This memo collects calculated density and minimum direct gap for 9 crystals that contain magnesium. The calculations were run with PBEsol in Quantum ESPRESSO 7.5.

| crystal | density (g/cm³) | minimum direct gap (eV) |
|---|---|---|
| Mg3H2Cl4 (I4/mmm) | 1.860 | 3.735 |
| MgP2O6 (P4_2/mnm) | 4.178 | 2.684 |
| MgCd2HgS4 (I-42m) | 4.928 | 1.088 |
| MgZrAlIr (F-43m) | 8.514 | 1.432 |
| Mg2MoSiO7 (Cm) | 3.586 | 2.630 |
| Mg2SeS (R-3m) | 3.528 | 2.656 |
| BaMgTi2O6 (R3m) | 4.778 | 2.564 |
| Mg3Zn2CdS6 (P3m1) | 3.237 | 1.890 |
| MgZn3O4 (Pm) | 4.999 | 1.251 |

The density and the minimum direct gap mostly move in opposite directions. A crystal with a higher density usually has a smaller minimum direct gap. Comparing MgP2O6 with Mg3Zn2CdS6 shows an exception. The density of MgP2O6 is higher (4.178 g/cm³ against 3.237 g/cm³), while its minimum direct gap is larger (2.684 eV against 1.890 eV).

The same departure from the tendency is seen for MgZrAlIr relative to MgCd2HgS4. MgZrAlIr has a higher density, 8.514 g/cm³ as opposed to 4.928 g/cm³. Its minimum direct gap is nevertheless larger, at 1.432 eV compared with 1.088 eV for MgCd2HgS4. The highest density in the table belongs to MgZrAlIr (8.514 g/cm³), and the lowest belongs to Mg3H2Cl4 (1.860 g/cm³).